In the table, 11 crystals that contain europium are listed together with their net spin moment per atom outside the frozen 4f shells and volume per atom, obtained from PBE+U calculations performed in VASP. The column of mean atomic mass is given for reference and follows from the formula alone.

```
crystal,structure,mean atomic mass (u),"net moment per atom, without frozen 4f (μB)",volume per atom (Å³)
Nd4Eu3Hg3,P6_3mc,163,2.215,34.4
Eu3Dy5Ga3Co,P6_3mc,128,1.852,26.9
Sm2Eu3Ge8Sn2,P-3m1,105,0.469,25.9
Eu4Dy7In9Ni4,Cmmm,126,1.188,24.9
NdEuCuS3,Pnma,76,1.167,21.8
Li4Pr2EuSi4,Immm,52,0.639,20.7
EuTmPd2Ge4,Immm,103,0.000,20.3
Nd2EuZn11,Immm,83,0.536,19.3
EuTmCo12As7,P-6,74,0.059,13.6
EuHoNi8B2,P6/mmm,67,0.583,12.6
NdEuC12,Fm-3m,31,0.504,9.9
```

A broad positive relation between mean atomic mass and volume per atom is observed: a higher mean atomic mass mostly goes with a larger volume per atom. A counterexample is EuTmPd2Ge4, whose mean atomic mass (103 u) is higher than that of NdEuCuS3 (76 u) but whose volume per atom (20.3 Å³) is smaller than the value for NdEuCuS3 (21.8 Å³). Of the crystals listed, Nd4Eu3Hg3 has the largest volume per atom, 34.4 Å³, and NdEuC12 has the smallest volume per atom, 9.9 Å³.

Whether each of these crystals can be synthesised is not established by such calculations. Some are known only as hypothetical structures.